Using GFN1-xTB as implemented in tblite 0.8.0, we computed the transverse speed of sound, density and elastic constant C13 of 6 crystals of space group I-42d. The table below summarizes these values.

```
crystal  transverse speed of sound (km/s)  density (g/cm³)  C13 (GPa)
Si2PbN4                             3.271             6.04      104.2
In2AsP                              1.955             5.11       51.3
GaAlAs2                             2.545             4.49       48.6
AlInP2                              2.936             3.56       55.4
B2PN                                8.025             3.19      138.8
Al2AsP                              3.306             3.09       54.6
```

- The highest transverse speed of sound in the table belongs to B2PN (8.025 km/s), and the lowest belongs to In2AsP (1.955 km/s).
- In general, the elastic constant C13 is higher where the transverse speed of sound is higher, although the trend is not strict.
- An exception is GaAlAs2: its transverse speed of sound is higher than that of In2AsP (2.545 km/s against 1.955 km/s), yet its elastic constant C13 is lower (48.6 GPa against 51.3 GPa).
- The 3 crystals that contain arsenic have a mean transverse speed of sound of 2.602 km/s, while the others average 4.744 km/s.
- The transverse speed of sound of Si2PbN4 (3.271 km/s) is close to that of Al2AsP (3.306 km/s), whereas their elastic constant C13 is clearly different (104.2 GPa and 54.6 GPa).